### Computed Young's modulus, volume per atom and elastic constant C33 for a set of crystals of space group P4/mmm

The following values of Young's modulus, volume per atom and elastic constant C33 for 21 crystals of space group P4/mmm are calculated, not measured. The calculations used SevenNet-0 as implemented in SevenNet.

```
crystal     Young's modulus (GPa)  volume per atom (Å³)  C33 (GPa)
BaHfAl2O6                  243.40                  10.8        340
Mn2FeCo                    143.93                  11.2        134
Mn6GaCdC2                  101.40                  11.8        212
BaSrGe2O6                  243.86                  12.1        250
Hf2CN                      333.01                  12.1        510
CoRuBi2O6                   48.63                  12.2        314
MnFe2NiPt2                 186.49                  12.4        341
SrRu2PbO6                  108.76                  12.7        187
Fe5Ni2Pt3                  166.44                  12.9        284
ZrInCN                     261.85                  12.9        421
Ca2IrSnO6                  138.69                  13.0        287
BaSrRu2O6                  138.62                  13.0        200
CaSn2PbO6                  204.13                  13.7        289
KYHf2O6                    212.67                  13.7        362
SrHf2SnO6                  215.58                  14.2        324
Ba2LiAlO4                   89.67                  15.6        103
Zr2Hf2O                    151.14                  18.3        261
Zr3AlIn2                    55.60                  21.4        120
Pb2TeSe                     54.58                  32.9        101
Rb2IBr                      14.34                  41.0         26
KBaI2Br                     14.40                  55.1         38
```

Of the crystals listed, Hf2CN has the highest elastic constant C33 (510 GPa) and Rb2IBr the lowest (26 GPa). On the whole, the Young's modulus tends to be higher where the elastic constant C33 is higher. The tendency does not hold for CoRuBi2O6 and Mn2FeCo. Although CoRuBi2O6 has a higher elastic constant C33 (314 GPa, against 134 GPa for Mn2FeCo), its Young's modulus of 48.63 GPa is lower than the 143.93 GPa of Mn2FeCo. Likewise, MnFe2NiPt2 has a higher elastic constant C33 than BaSrGe2O6 (341 GPa and 250 GPa respectively), although its Young's modulus, 186.49 GPa, is lower than the 243.86 GPa found for BaSrGe2O6.